PBEsol calculations in the unnamed plane-wave code give the formation energy and mean nearest-neighbour distance of the 11 crystals that contain tin listed here.

```
crystal,formation energy (eV/atom),mean nearest-neighbour distance (Å)
GaSn2 (P2),0.01,2.8751
GaAg6Sn (P-6m2),-0.03,2.8778
Co3Pt4Sn4 (P3m1),-0.18,2.5794
GeSnTe2 (R-3m),-0.19,3.0126
Hf6Ge7Sn (C2/m),-0.36,2.7349
Ni3Sn2O2 (R-3m),-0.52,2.0941
ZrSn3Se8 (R-3m),-0.54,2.7005
LuAgSn (P-62m),-0.55,2.8687
MgZnSn6O8 (P1),-1.42,2.0887
GeSn3O8 (P2/m),-1.71,1.9909
Mg2SnO4 (P-3m1),-2.14,1.9812
```

The mean nearest-neighbour distance mostly rises with the formation energy: a higher formation energy tends to mean a larger mean nearest-neighbour distance. Exceptions exist. For Co3Pt4Sn4, the formation energy is -0.18 eV/atom and the mean nearest-neighbour distance 2.5794 Å, for LuAgSn they are -0.55 eV/atom and 2.8687 Å, so the formation energy of Co3Pt4Sn4 is higher while its mean nearest-neighbour distance is smaller. One more counterexample is given by GaSn2 and GeSnTe2. The formation energy of GaSn2, 0.01 eV/atom, is higher than the -0.19 eV/atom of GeSnTe2, yet the mean nearest-neighbour distance of GaSn2, 2.8751 Å, is smaller than the 3.0126 Å of GeSnTe2. The formation energy ranges from -2.14 eV/atom for Mg2SnO4 to 0.01 eV/atom for GaSn2. The 4 crystals that contain oxygen have a mean formation energy of -1.45 eV/atom, the others one of -0.26 eV/atom.